## Results for crystals of space group Cmmm that contain sulfur: volume per atom and density

Calculations with PBEsol in Quantum ESPRESSO gave the volume per atom and density shown below for 11 crystals of space group Cmmm that contain sulfur. Mean atomic mass is derived from the formula, not from the calculations.

```
crystal  volume per atom (Å³)  mean atomic mass (u)  density (g/cm³)
MoS2O9                   11.3                 25.34              3.7
NbCrS4                   18.3                 45.52              4.1
Ge3SnS4                  20.1                 58.10              4.8
HfNb3S8                  20.3                 59.47              4.9
ZrHfS4                   22.4                 66.33              4.9
Ge4SeS3                  19.6                 58.21              4.9
AlWS4                    18.6                 56.51              5.1
HfSnS4                   22.5                 70.91              5.2
Sn4SeS3                  24.3                 81.25              5.6
Pb4SeS3                  26.3                125.49              7.9
TaSO                     15.1                 76.34              8.4
```

Most crystals with a higher density also show a higher mean atomic mass. AlWS4 departs from the tendency relative to HfNb3S8: a higher density (5.1 g/cm³ against 4.9 g/cm³) with a lower mean atomic mass (56.51 u against 59.47 u). The heavier atoms of HfNb3S8 would raise its density. Its volume per atom of 20.3 Å³, against 18.6 Å³ for AlWS4, lowers it by more. Density being mean atomic mass divided by volume per atom, HfNb3S8 ends up the less dense crystal. Of all entries, TaSO has the highest density (8.4 g/cm³). The lowest belongs to MoS2O9 (3.7 g/cm³).